**Calculated work function and maximum atomic spin moment of films that contain germanium**

We calculated the work function and maximum atomic spin moment of 10 films that contain germanium with PBE, running VASP 6.6.1, and the values are set out in the table below. Relaxation of the crystal structures had been carried out earlier, with PBEsol.

```json
[
  {"crystal": "Fe5Ge3Sn2(10-10)", "crystal structure": "–", "film": "7 Å, Sn at the surface", "work function (eV)": 4.287, "max. spin moment of an atom (μB)": 2.1},
  {"crystal": "Mn3Ge(111)", "crystal structure": "Cu3Au type", "film": "10.4 Å", "work function (eV)": 4.560, "max. spin moment of an atom (μB)": 2.1},
  {"crystal": "Co3Ge2(11-20)", "crystal structure": "P-6m2", "film": "7.7 Å", "work function (eV)": 4.792, "max. spin moment of an atom (μB)": 1.0},
  {"crystal": "BeCoNiGe(110)", "crystal structure": "F-43m", "film": "7.7 Å", "work function (eV)": 4.872, "max. spin moment of an atom (μB)": 0.0},
  {"crystal": "Co3Ru3Si3Ge2Sn(100)", "crystal structure": "–", "film": "14 Å, Sn at the surface", "work function (eV)": 4.146, "max. spin moment of an atom (μB)": 0.6},
  {"crystal": "MnAlGe(001)", "crystal structure": "P4/nmm", "film": "5.8 Å", "work function (eV)": 4.661, "max. spin moment of an atom (μB)": 2.2},
  {"crystal": "FeGe(10-10)", "crystal structure": "–", "film": "7 Å, Ge at the surface", "work function (eV)": 4.468, "max. spin moment of an atom (μB)": 2.2},
  {"crystal": "Mn2AlGaGe2(001)", "crystal structure": "–", "film": "12 Å, Ga at the surface", "work function (eV)": 4.739, "max. spin moment of an atom (μB)": 2.1},
  {"crystal": "Fe3Ge(111)", "crystal structure": "–", "film": "8 Å, Fe at the surface", "work function (eV)": 4.656, "max. spin moment of an atom (μB)": 2.3},
  {"crystal": "CoRuSiGe(100)", "crystal structure": "–", "film": "14 Å, Ge at the surface", "work function (eV)": 4.315, "max. spin moment of an atom (μB)": 0.7}
]
```

No clear relation between the maximum atomic spin moment and the work function appeared in this table. The values of the maximum atomic spin moment spanned the range between BeCoNiGe(110), with 0.0 μB, and Fe3Ge(111), with 2.3 μB. For the 4 crystals that contain cobalt, the mean maximum atomic spin moment was 0.6 μB. For the rest of the table it was 2.2 μB.